## Crystals of four elements compared by elastic constant C33, maximum zone-centre phonon frequency without LO shift, bulk modulus and volume per atom

For this exercise we calculated the elastic constant C33, maximum zone-centre phonon frequency without LO shift, bulk modulus and volume per atom of 11 crystals of four elements with PET-OMat-S, using UPET 0.3.1, and collected the results in the table.

```
crystal             C33 (GPa)  max. phonon at Γ, no LO shift (cm⁻¹)  bulk modulus (GPa)  volume per atom (Å³)
HfVMoC2 (R3m)             404                                651.34              220.27                12.103
Si4Ge2SnC3 (I-4m2)        193                                618.48              113.82                15.558
La2MnCoO6 (R-3)           241                                612.76              151.61                12.099
LaTi2SbO6 (R3)            116                                559.97              101.77                12.881
HfTa2Nb2N5 (R-3m)         305                                525.83              282.14                11.080
Co2Cu2AsP (P4mm)          242                                409.17              155.96                12.296
CeDyFe2Si2 (P4mm)         115                                377.99               90.96                17.825
LiY3Mg2Pd2 (R-3m)          40                                368.12               43.00                23.947
Ti3Pt3SiGe2 (P3m1)        264                                321.60              158.95                17.621
NiPdSiGe (Pmm2)           271                                275.49              138.40                13.869
MnRhBiAs (P3m1)           106                                227.56               72.89                19.641
```

Crystals with a larger volume per atom mostly have a lower bulk modulus, although this is a tendency rather than a strict rule. Ti3Pt3SiGe2 and LaTi2SbO6 go against this. The volume per atom is larger for Ti3Pt3SiGe2 (17.621 Å³) than for LaTi2SbO6 (12.881 Å³), whereas the bulk modulus of Ti3Pt3SiGe2, 158.95 GPa, is higher than that of LaTi2SbO6, 101.77 GPa. No crystal in the table exceeds LiY3Mg2Pd2 in volume per atom (23.947 Å³), and none falls below HfTa2Nb2N5 (11.080 Å³).